# Computed mean nearest-neighbour distance and surface energy for a set of films with (10-10) faces that contain palladium

The table below lists the mean nearest-neighbour distance and surface energy of 10 films with (10-10) faces that contain palladium. All values were calculated with MACE-MPA-0 using MACE.

```
crystal,crystal structure,film,mean nearest-neighbour distance (Å),surface energy (J/m²)
NiPd(10-10),P-3m1,6.9 Å,2.4862,1.46
Pd6SiGe2(10-10),P-62m,17.4 Å,2.5099,1.23
MnPdGe(10-10),P-62m,10.1 Å,2.5757,1.24
PdSb(10-10),NiAs type,7.2 Å,2.7040,0.56
Ni2Pd(10-10),CdI2 type,4.6 Å,2.4149,1.77
CuPd3Sn4(10-10),P-3m1,3.6 Å,2.6383,0.68
FePd(10-10),R-3m,3.9 Å,2.5318,1.63
Co2Pd(10-10),CdI2 type,11.4 Å,2.4395,1.81
NiPdSi(10-10),P-62m,5.3 Å,2.3366,1.65
Pd2Te3(10-10),R-3,8.1 Å,2.6363,0.43
```

Crystals with a larger mean nearest-neighbour distance tend to have a lower surface energy. We should not read too much into this tendency. For Co2Pd(10-10) the mean nearest-neighbour distance is 2.4395 Å and for NiPdSi(10-10) it is 2.3366 Å, so Co2Pd(10-10) has the larger mean nearest-neighbour distance. Its surface energy, however, is higher, at 1.81 J/m² against 1.65 J/m². Of all the crystals listed, PdSb(10-10) has the largest mean nearest-neighbour distance, at 2.7040 Å. The smallest mean nearest-neighbour distance belongs to NiPdSi(10-10), at 2.3366 Å.